**Volume per atom and density of crystals that contain arsenic**

Consider the 7 crystals that contain arsenic in the table below, whose volume per atom and density have been obtained from PBEsol calculations run in VASP. Unlike the other columns, the mean atomic mass needs no calculation of this kind, since it follows from the formula.

<table>
<tr><th>crystal</th><th>mean atomic mass (u)</th><th>volume per atom (Å³)</th><th>density (g/cm³)</th></tr>
<tr><td>AlNi4As3 (P-3m1)</td><td>60.81</td><td>13.76</td><td>7.34</td></tr>
<tr><td>Cr4MoAs4C (P3m1)</td><td>61.56</td><td>12.83</td><td>7.97</td></tr>
<tr><td>In8AsN7 (Fmm2)</td><td>68.22</td><td>16.71</td><td>6.78</td></tr>
<tr><td>In2AsN (P4/mmm)</td><td>79.64</td><td>18.02</td><td>7.34</td></tr>
<tr><td>Rb3As (P6_3/mmc)</td><td>82.83</td><td>41.84</td><td>3.29</td></tr>
<tr><td>CsZn4Sb2As (P4/mmm)</td><td>89.11</td><td>25.53</td><td>5.80</td></tr>
<tr><td>AlIn6Sb5As2 (R3m)</td><td>105.32</td><td>31.98</td><td>5.47</td></tr>
</table>

The volume per atom is largest for Rb3As, at 41.84 Å³, and smallest for Cr4MoAs4C, at 12.83 Å³. As a rule, though not without exceptions, a higher density goes together with a smaller volume per atom in this table. In2AsN and In8AsN7 go against this tendency. In2AsN has the higher density (7.34 g/cm³ against 6.78 g/cm³), yet its volume per atom is larger: 18.02 Å³ against 16.71 Å³. The density of In2AsN exceeds that of In8AsN7 even though In2AsN has the larger volume per atom. This is explained by the mean atomic mass, which is 79.64 u for In2AsN and only 68.22 u for In8AsN7. Because density equals mean atomic mass over volume per atom, the heavier atoms of In2AsN more than make up for the extra room they occupy.